Using CP2K with PBE, we computed density of states near the Fermi level and volume per atom for 14 crystals of space group P-6m2. The values follow. Mean atomic masses come directly from the formulas, not from the calculations.

```
crystal    DOS within 0.2 eV of the Fermi level (states/eV per atom)  mean atomic mass (u)  volume per atom (Å³)
TiNbAlC                                                          0.4                 44.94                  14.2
NaInPCl                                                          1.3                 51.06                  31.4
InCuPCl                                                          0.6                 61.20                  24.2
LuMg6Hf                                                          0.6                 62.41                  23.3
Zr4ZnGeC2                                                        0.6                 65.87                  17.1
TaWMo2C4                                                         0.3                 75.59                  12.4
Nb4ZnPbC2                                                        0.5                 83.53                  15.9
W2MoN3                                                           0.5                 84.28                  10.3
NiCuSn2                                                          0.4                 89.91                  18.8
CuAgSn2                                                          0.4                102.21                  22.1
Ba6LiSc                                                          2.0                109.48                  51.1
Ba6NaSc                                                          2.0                111.49                  52.9
Pt4GeSn                                                          0.5                161.94                  16.9
Au2SnBi                                                          0.5                180.41                  25.5
```

The volume per atom spans from 10.3 Å³ for W2MoN3 to 52.9 Å³ for Ba6NaSc. Broadly, a crystal with a higher density of states near the Fermi level also has a larger volume per atom. One case against the tendency is Zr4ZnGeC2 versus Au2SnBi: density of states near the Fermi level 0.6 states/eV per atom against 0.5 states/eV per atom, but volume per atom 17.1 Å³ against 25.5 Å³, so the volume per atom of Zr4ZnGeC2 is smaller.